# Maximum atomic spin moments for a set of crystals of two elements

For this exercise we took 8 crystals of two elements and calculated their maximum atomic spin moments with LDA, using ABINIT. The results are in the table. We did not relax the structures in this step. They had already been relaxed with PBEsol. Unlike the other columns, the mean atomic mass needed no calculation. We worked it out from the formula.

```
crystal	structure	max. spin moment of an atom (μB)	mean atomic mass (u)
MnB2	P6/mmm	1.65	25.52
MgMn	CsCl type	3.01	39.62
MnAl	CsCl type	1.67	40.96
CrFe	CsCl type	1.14	53.92
MnRu	CsCl type	2.71	78.00
MnPt	CsCl type	3.58	125.01
MnBi	NiAs type	3.15	131.96
NiPt3	Cu3Au type	0.62	160.98
```

We also compared the mean atomic mass with the maximum atomic spin moment, but in this table the two showed no clear relation. The largest maximum atomic spin moment in the table belonged to MnPt, with 3.58 μB, and the smallest to NiPt3, with 0.62 μB.